Table of c-axis Drude plasma energy and Fermi velocity for crystals that contain bismuth

We have now calculated the c-axis Drude plasma energy and Fermi velocity for 9 crystals that contain bismuth, using PBE in VASP, and the results are collected in the table.

| crystal | c-axis Drude plasma energy (eV) | mean Fermi velocity (×10⁵ m/s) |
|---|---|---|
| CdBi2 (P6/mmm) | 8.952 | 8.6 |
| TlBi2 (P6/mmm) | 8.224 | 10.2 |
| HgBi2 (P6/mmm) | 8.101 | 9.5 |
| CuAuSnBi (P3m1) | 6.284 | 7.8 |
| LiBi (P4/mmm) | 5.758 | 12.7 |
| NiBi (NiAs type) | 5.626 | 5.9 |
| CuAgSnBi (P3m1) | 5.244 | 8.2 |
| NiAuSnBi (P3m1) | 4.901 | 7.1 |
| CoCuSnBi (P3m1) | 3.307 | 4.6 |

On the whole, the Fermi velocity follows the c-axis Drude plasma energy upward, although some crystals may not fit the trend. Compare CdBi2 with LiBi. The c-axis Drude plasma energy is higher for CdBi2 (8.952 eV against 5.758 eV), but the Fermi velocity of CdBi2 is lower (8.6 ×10⁵ m/s against 12.7 ×10⁵ m/s).

The 4 crystals that contain tin have a mean c-axis Drude plasma energy of 4.934 eV, compared with 7.332 eV for the rest. CdBi2 comes out on top for c-axis Drude plasma energy with 8.952 eV, while CoCuSnBi sits at the bottom with 3.307 eV.